This entry covers 12 crystals that contain titanium. Their shear moduli come from r2SCAN calculations run in the unnamed plane-wave code. The column for the mean atomic mass is taken from the formula rather than from the calculations.

| crystal | structure | mean atomic mass (u) | shear modulus (GPa) |
|---|---|---|---|
| TiTa3Ru2 | P4/mmm | 132.14 | 77 |
| TiTa3Al2C2 | P3m1 | 83.59 | 132 |
| TiNbMo2 | Cmmm | 83.17 | 63 |
| HfTiN2 | P4/mmm | 63.59 | 183 |
| Ti3Al2Mo3 | R32 | 60.68 | 63 |
| BaLaTi2O6 | Fm-3m | 46.80 | 107 |
| TiAlCu | P3m1 | 46.13 | 52 |
| BaSrTi2O6 | Fm-3m | 41.67 | 121 |
| Ti2Al5Mo | P4/mmm | 40.82 | 73 |
| SrTiO3 | cubic perovskite | 36.70 | 122 |
| Ti3NbN4 | P4/mmm | 36.57 | 184 |
| Ti2C | Fd-3m | 35.91 | 81 |

Of all the crystals listed, Ti3NbN4 comes out with the highest shear modulus (184 GPa), while TiAlCu has the lowest (52 GPa). The mean atomic mass and the shear modulus vary largely independently of each other across the table. Although the mean atomic mass is almost the same for Ti3NbN4 and Ti2C, at 36.57 u and 35.91 u, the shear modulus differs clearly: 184 GPa against 81 GPa. For the 3 crystals that contain molybdenum, the mean shear modulus is 66 GPa, while the other crystals average 118 GPa.